Table of crystals of four elements with effective electron mass and minimum direct gap

The table holds 11 crystals of four elements. It lists their effective electron mass and minimum direct gap. CP2K 2026.2 was used to compute these with PBE+D3(BJ). The geometry of each crystal was first relaxed with PBE. The mean atomic mass does not come from the calculations. The formula fixes it.

<table>
<tr><th>crystal</th><th>structure</th><th>mean atomic mass (u)</th><th>electron mass (mₑ)</th><th>minimum direct gap (eV)</th></tr>
<tr><td>AlGa3In3P7</td><td>R3m</td><td>57</td><td>0.1</td><td>0.67</td></tr>
<tr><td>Cs2Zn3SeN2</td><td>P6/mmm</td><td>71</td><td>0.2</td><td>0.31</td></tr>
<tr><td>KNa7B4O10</td><td>P1</td><td>18</td><td>0.5</td><td>3.68</td></tr>
<tr><td>AlGaIn2O6</td><td>Cm</td><td>42</td><td>0.2</td><td>1.70</td></tr>
<tr><td>CsKSnCl6</td><td>F-43m</td><td>56</td><td>0.6</td><td>2.47</td></tr>
<tr><td>SiGe2SnO8</td><td>Pmmm</td><td>35</td><td>0.2</td><td>1.33</td></tr>
<tr><td>Al2Ga6P7N</td><td>Pm</td><td>44</td><td>0.1</td><td>0.74</td></tr>
<tr><td>Zn3GaInO6</td><td>R3m</td><td>43</td><td>0.2</td><td>0.94</td></tr>
<tr><td>Al2GaInS6</td><td>R3</td><td>43</td><td>0.1</td><td>1.33</td></tr>
<tr><td>Al3In2As3P2</td><td>R3m</td><td>60</td><td>0.1</td><td>0.72</td></tr>
<tr><td>Ga2Cd3SnO8</td><td>Cm</td><td>52</td><td>0.1</td><td>0.37</td></tr>
</table>

KNa7B4O10 has the largest minimum direct gap in the table, at 3.68 eV. Cs2Zn3SeN2 has the smallest, at 0.31 eV. Crystals with a larger minimum direct gap mostly have a lower mean atomic mass. This is a tendency, not a strict rule.

CsKSnCl6 and Zn3GaInO6 go against this tendency. CsKSnCl6 has the larger minimum direct gap, 2.47 eV against 0.94 eV. Yet its mean atomic mass is higher, 56 u against 43 u. Al3In2As3P2 and Ga2Cd3SnO8 likewise go against the tendency. The minimum direct gap of Al3In2As3P2 (0.72 eV) is larger than that of Ga2Cd3SnO8 (0.37 eV). Even so, the mean atomic mass of Al3In2As3P2 (60 u) is higher than that of Ga2Cd3SnO8 (52 u).